**Point defects in crystals that contain cadmium and their calculated change in volume per atom and distance to the site's neighbours**

Below are calculated values of the change in volume per atom and distance to the site's neighbours for 20 point defects in crystals that contain cadmium, obtained with PBE in GPAW.

```json
[
  {"crystal": "ZnCdTe2", "crystal structure": "P3m1", "defect": "25% As", "change in volume (%)": -5.6, "mean distance to neighbours (Å)": 2.62},
  {"crystal": "Cd6Te2SeS3", "crystal structure": "P3m1", "defect": "P-doped, cell of 36 atoms", "change in volume (%)": -2.0, "mean distance to neighbours (Å)": 2.51},
  {"crystal": "Zn3CdO4", "crystal structure": "P3m1", "defect": "25% N", "change in volume (%)": -0.9, "mean distance to neighbours (Å)": 2.00},
  {"crystal": "LiCd", "crystal structure": "WC type", "defect": "Ga-doped, cell of 36 atoms", "change in volume (%)": -0.9, "mean distance to neighbours (Å)": 2.99},
  {"crystal": "Ga2Cd", "crystal structure": "CdI2 type", "defect": "Si-doped, cell of 27 atoms", "change in volume (%)": -0.8, "mean distance to neighbours (Å)": 3.03},
  {"crystal": "ZrCd2", "crystal structure": "cubic Laves", "defect": "Au-doped, cell of 24 atoms", "change in volume (%)": -0.6, "mean distance to neighbours (Å)": 2.81},
  {"crystal": "CdCu2", "crystal structure": "P6_3/mmc", "defect": "8.33% Ag", "change in volume (%)": -0.5, "mean distance to neighbours (Å)": 2.96},
  {"crystal": "ZnCd3Te2Se2", "crystal structure": "P3m1", "defect": "Al-doped, cell of 32 atoms", "change in volume (%)": -0.4, "mean distance to neighbours (Å)": 2.67},
  {"crystal": "Ga2CdS4", "crystal structure": "I-4", "defect": "Zn-doped, cell of 35 atoms", "change in volume (%)": 0.0, "mean distance to neighbours (Å)": 2.35},
  {"crystal": "CdPbTeS", "crystal structure": "R3m", "defect": "25% As", "change in volume (%)": 0.4, "mean distance to neighbours (Å)": 2.92},
  {"crystal": "Cd5Te3Se2", "crystal structure": "R3m", "defect": "Bi-doped, cell of 30 atoms", "change in volume (%)": 0.5, "mean distance to neighbours (Å)": 2.86},
  {"crystal": "Sr3CdF8", "crystal structure": "Pm-3m", "defect": "Hg-doped, cell of 48 atoms", "change in volume (%)": 0.6, "mean distance to neighbours (Å)": 2.49},
  {"crystal": "CsCdF3", "crystal structure": "cubic perovskite", "defect": "In-doped, cell of 40 atoms", "change in volume (%)": 1.1, "mean distance to neighbours (Å)": 2.20},
  {"crystal": "Ga4CdAs4Se", "crystal structure": "R3m", "defect": "Ge-doped, cell of 30 atoms", "change in volume (%)": 1.1, "mean distance to neighbours (Å)": 2.54},
  {"crystal": "BaCdSbF", "crystal structure": "P4/nmm", "defect": "25% Te", "change in volume (%)": 1.4, "mean distance to neighbours (Å)": 3.04},
  {"crystal": "Zn2CdSe3", "crystal structure": "P3m1", "defect": "Bi-doped, cell of 24 atoms", "change in volume (%)": 2.7, "mean distance to neighbours (Å)": 2.69},
  {"crystal": "GaCd2CuSe4", "crystal structure": "I-42m", "defect": "Pb-doped, cell of 32 atoms", "change in volume (%)": 2.8, "mean distance to neighbours (Å)": 2.81},
  {"crystal": "Mg2ZnCdS4", "crystal structure": "I-42m", "defect": "Sb-doped, +1.2% biaxial strain in the (001) plane, cell of 32 atoms", "change in volume (%)": 3.1, "mean distance to neighbours (Å)": 2.73},
  {"crystal": "Cd3TeSeS", "crystal structure": "P3m1", "defect": "25% I", "change in volume (%)": 5.0, "mean distance to neighbours (Å)": 3.11},
  {"crystal": "Li2ZnCdP2", "crystal structure": "P-4m2", "defect": "25% Pb", "change in volume (%)": 16.8, "mean distance to neighbours (Å)": 2.79}
]
```

Across the table, the change in volume per atom ranges from −5.6 % for ZnCdTe2 with 25% As to 16.8 % for Li2ZnCdP2 with 25% Pb. Across this set, knowing the change in volume per atom of a crystal says little about its distance to the site's neighbours.